The table contains 10 films with (110) faces together with their electron affinity, ionisation energy and band gap, which were calculated with PBEsol in VASP 6.6.1.

\begin{tabular}{lrrrrr}
\hline
crystal & crystal structure & film & electron affinity (eV) & ionisation energy (eV) & band gap (eV) \\
\hline
AlSb(110) & – & 13 Å, Sb at the surface & 4.3 & 4.854 & 0.568 \\
InAs(110) & zinc blende & 17.2 Å & 4.5 & 4.848 & 0.389 \\
Ga2BiSb(110) & – & 9 Å, Sb at the surface & 4.2 & 4.425 & 0.255 \\
InAgS2(110) & I-42d & 4.1 Å & 4.1 & 6.078 & 2.025 \\
Al2Ga5N7(110) & – & 11 Å, Al at the surface & 3.8 & 5.482 & 1.639 \\
TiO2(110) & P4\_2/mnm & 13.0 Å & 5.4 & 7.422 & 2.053 \\
GaN(110) & zinc blende & 14.6 Å & 4.3 & 5.821 & 1.561 \\
Cs2NiO2(110) & I4/mmm & 12.3 Å & 2.7 & 3.631 & 0.935 \\
MgSiP2(110) & I-42d & 12.2 Å & 4.3 & 5.472 & 1.132 \\
Pb2SeS(110) & P2/m & 11.0 Å & 4.2 & 4.801 & 0.650 \\
\hline
\end{tabular}

- Crystals with a higher ionisation energy tended to have a larger band gap as well.
- The trend was broken by InAs(110) and Cs2NiO2(110): although the ionisation energy of InAs(110) (4.848 eV) was higher than that of Cs2NiO2(110) (3.631 eV), its band gap (0.389 eV) was smaller than that of Cs2NiO2(110) (0.935 eV).
- Of all the crystals in the table, TiO2(110) had the largest band gap (2.053 eV), and Ga2BiSb(110) had the smallest band gap (0.255 eV).